Calculated minimum direct gap, effective electron mass and effective hole mass of crystals that contain potassium

Here we have 7 crystals that contain potassium. For each one, the minimum direct gap, effective electron mass and effective hole mass were calculated with LDA in VASP 6.6.1. The geometries were fixed in advance. They had been relaxed with r2SCAN.

| crystal | structure | minimum direct gap (eV) | electron mass (mₑ) | hole mass (mₑ) |
|---|---|---|---|---|
| K3TaO8 | I-42m | 3.23 | 1.47 | 3.57 |
| KLaZr2O6 | Amm2 | 3.36 | 0.67 | 1.38 |
| KScZr2O6 | Amm2 | 3.60 | 1.55 | 1.79 |
| KNaBr2 | P-3m1 | 3.81 | 0.33 | 1.06 |
| K2BiSbO4 | C2 | 1.67 | 0.65 | 1.56 |
| K2Na2H4SeS3 | Cm | 2.56 | 0.33 | 0.81 |
| KAgBr2 | P-3m1 | 2.07 | 0.28 | 1.02 |

KScZr2O6 has the largest effective electron mass here, 1.55 mₑ. KAgBr2 has the smallest, 0.28 mₑ. Now compare the effective hole mass with the effective electron mass. Crystals whose effective hole mass is larger mostly have a larger effective electron mass too. This is a tendency, not a strict rule.

Compare K3TaO8 with KScZr2O6. The effective hole mass is 3.57 mₑ for K3TaO8 and 1.79 mₑ for KScZr2O6. The effective electron mass is 1.47 mₑ for K3TaO8 and 1.55 mₑ for KScZr2O6. So here the trend breaks, since the effective electron mass of K3TaO8 is smaller. Now split the table. 4 crystals contain oxygen. Their mean effective electron mass is 1.08 mₑ. The others average 0.31 mₑ.